Sheets that contain selenium: computed band gap, electron affinity and ionisation energy

Here are the calculated band gap, electron affinity and ionisation energy for 12 sheets that contain selenium, obtained with HSE03 in VASP 6.6.1. These values rest on structures relaxed with PBE.

```
crystal      band gap (eV)  electron affinity (eV)  ionisation energy (eV)
Sn2SeS                 1.5                   3.177                   4.652
Ge2TeSe                1.2                   3.298                   4.521
GeSe                   1.4                   3.300                   4.749
InSe                   2.2                   3.609                   5.809
In2TeSe                1.9                   3.651                   5.541
Ga2SeS                 2.7                   3.703                   6.398
Ga4In4Se5S3            2.2                   4.191                   6.403
SbAsTe2Se              0.9                   4.254                   5.184
PtSnSe4                1.4                   4.590                   6.006
ZrPtSe4                0.6                   4.872                   5.513
Zr3Se5S                1.1                   4.989                   6.130
ZrSn3SeS7              1.2                   5.816                   7.024
```

Crystals with a higher ionisation energy mostly have a larger electron affinity as well, though not without exceptions. Not every pair follows the tendency. Ga2SeS has a higher ionisation energy than ZrPtSe4 (6.398 eV against 5.513 eV), yet its electron affinity of 3.703 eV is smaller than the 4.872 eV of ZrPtSe4. Likewise, the ionisation energy of InSe is higher than that of SbAsTe2Se (5.809 eV and 5.184 eV), yet its electron affinity is smaller, with 3.609 eV for InSe and 4.254 eV for SbAsTe2Se.